Calculated bulk modulus, Young's modulus and mean nearest-neighbour distance of crystals that contain tellurium

The table lists the calculated bulk modulus, Young's modulus and mean nearest-neighbour distance of 7 crystals that contain tellurium, obtained at the PET-OMAD-S level with UPET.

```
crystal       structure  bulk modulus (GPa)  Young's modulus (GPa)  mean nearest-neighbour distance (Å)
Cs2TeBr3Cl3        Fmm2                10.8                  14.34                               2.8762
K8Te3Se           Pm-3m                14.8                  18.86                               3.3926
Ba3Zr2Te3S4        I4mm                37.9                  43.55                               2.7560
In3Te2S           P-3m1                50.3                  46.15                               2.9350
Zn3HgTe4           P3m1                45.7                  48.80                               2.6547
Ge3Sn2Te2Se3        R3m                39.7                  50.91                               2.8191
Zn2TeS             P3m1                58.9                  68.18                               2.4218
```

Crystals with a higher Young's modulus mostly had a smaller mean nearest-neighbour distance. Not every pair followed this tendency. K8Te3Se had the higher Young's modulus (18.86 GPa against 14.34 GPa for Cs2TeBr3Cl3), yet its mean nearest-neighbour distance was larger: 3.3926 Å against 2.8762 Å. The largest mean nearest-neighbour distance belonged to K8Te3Se (3.3926 Å), the smallest to Zn2TeS (2.4218 Å).